# Table of effective electron mass and effective hole mass for crystals that contain gallium

What follows is a table of effective electron mass and effective hole mass for 10 crystals that contain gallium, computed with CP2K at the PBE+D4 level. Unlike the other columns, the mean atomic mass is not calculated in these runs. It is derived from the formula alone.

| crystal | structure | electron mass (mₑ) | hole mass (mₑ) | mean atomic mass (u) |
|---|---|---|---|---|
| AlGa2Sb2P | I-4m2 | 0.18 | 0.114 | 73.49 |
| AlGa2In3P6 | P31m | 0.12 | 0.238 | 58.06 |
| AlGa2SbAs2 | Imm2 | 0.04 | 0.088 | 73.01 |
| Ga2SiO5 | Pnma | 0.35 | 3.619 | 30.94 |
| GaB2SbN2 | Cm | 0.16 | 0.299 | 40.19 |
| Al2Ga2As3P | Cm | 0.09 | 0.184 | 56.14 |
| AlGa2InP4 | P-4m2 | 0.19 | 0.231 | 50.64 |
| Al3GaSb2AsP | Pm | 0.17 | 0.174 | 62.51 |
| AlGaTeSe | P3m1 | 0.11 | 0.177 | 75.82 |
| Al3Ga2InP6 | Cm | 0.25 | 0.351 | 43.42 |

The effective hole mass is largest for Ga2SiO5, with 3.619 mₑ, and smallest for AlGa2SbAs2, with 0.088 mₑ. As a rule, though not without exceptions, the crystals whose effective hole mass is larger are those whose mean atomic mass is lower. One departure from this trend is AlGaTeSe: its effective hole mass of 0.177 mₑ is larger than that of AlGa2SbAs2 (0.088 mₑ), yet its mean atomic mass, 75.82 u, is higher than the 73.01 u of AlGa2SbAs2.